This table holds calculated densities of states near the Fermi level for 16 crystals that contain selenium, obtained with LDA in GPAW. The structures had been relaxed beforehand with r2SCAN+D3(BJ). The mean atomic mass was derived from the formula rather than computed.

```
crystal      structure  DOS within 0.2 eV of the Fermi level (states/eV per atom)  mean atomic mass (u)
V2Se            P4/nmm                                                       0.85                  60.3
GeSeS           P2_1/m                                                       0.13                  61.2
ZrSnSe2S2           Cm                                                       0.22                  72.0
PtMoSeS3            Pm                                                       0.56                  77.7
ZrTaSe2S2           Pm                                                       0.38                  82.4
ZrSe2         P6_3/mmc                                                       0.23                  83.1
ZrSe2         fluorite                                                       0.78                  83.1
GeSnSe4          P-3m1                                                       0.31                  84.5
NbSnSe4           C2/m                                                       0.44                  87.9
ScNbTe2Se2       P-6m2                                                       1.00                  91.8
TaWSe2S2          P3m1                                                       0.43                  97.8
TaMoSe4             Cm                                                       0.58                  98.8
Ta2WSe4S2         P3m1                                                       0.54                 102.9
TaPtSe4          P-3m1                                                       0.39                 115.3
Pt3TeSe4S           Cm                                                       0.19                 117.9
TaPt2Te3Se3       P3m1                                                       0.47                 132.3
```

ScNbTe2Se2 had the highest density of states near the Fermi level, 1.00 states/eV per atom, and GeSeS the lowest, 0.13 states/eV per atom. We saw no clear link between the mean atomic mass and the density of states near the Fermi level of these crystals. ZrSe2 (fluorite) and GeSnSe4 had nearly the same mean atomic mass, 83.1 u and 84.5 u, but clearly different density of states near the Fermi level: 0.78 states/eV per atom against 0.31 states/eV per atom.